The following table gives 15 crystals that contain tellurium together with their density and mean nearest-neighbour distance, as obtained from LDA calculations run in SIESTA. The mean atomic mass, by contrast, is not a result of the calculations. It can be found from the formula.

```
crystal	structure	mean atomic mass (u)	density (g/cm³)	mean nearest-neighbour distance (Å)
Zn4TeSeS2	Pm	66.53	5.2	2.338
AsTe3H	R-3	91.75	6.6	2.368
GaAuTeS	R3m	106.59	7.2	2.390
ReMo3Te3S5	Pm	84.76	7.2	2.472
AlCu2AgTe4	I-42m	96.54	6.0	2.559
CdHgTeSe	R3m	129.89	7.0	2.677
PtTe	NiAs type	161.34	12.6	2.782
Na2Au2TeSe	P4mm	107.75	8.1	2.891
ScGeSbTe4	Cmme	107.11	6.1	2.910
KNaLi2Te2	Pccm	55.19	3.6	2.932
LiSbTe2	P-3m1	95.97	5.9	2.977
Pb4TeSeS2	C2/m	137.44	8.2	2.991
InSb3Te6	Pm	124.57	6.7	2.997
KInTe2	I4/mcm	102.28	5.4	3.005
GeSnBi2Te5	R3m	138.59	7.3	3.007
```

The density ranges from 3.6 g/cm³ for KNaLi2Te2 up to 12.6 g/cm³ for PtTe. A higher density and a higher mean atomic mass tend to go together in these crystals, even if not every crystal fits the pattern. One exception is worth pointing out: ReMo3Te3S5 has a higher density than ScGeSbTe4 (7.2 g/cm³ against 6.1 g/cm³), but its mean atomic mass is lower, 84.76 u compared with 107.11 u. At first sight it may seem odd that ScGeSbTe4 is less dense than ReMo3Te3S5 even though its atoms are heavier. The explanation is that they take up more room, 29.138 Å³ per atom against 19.662 Å³, and density is the mean atomic mass divided by the volume per atom. Although the density is almost equal for ReMo3Te3S5 (7.2 g/cm³) and GeSnBi2Te5 (7.3 g/cm³), their mean atomic mass differs clearly, 84.76 u against 138.59 u.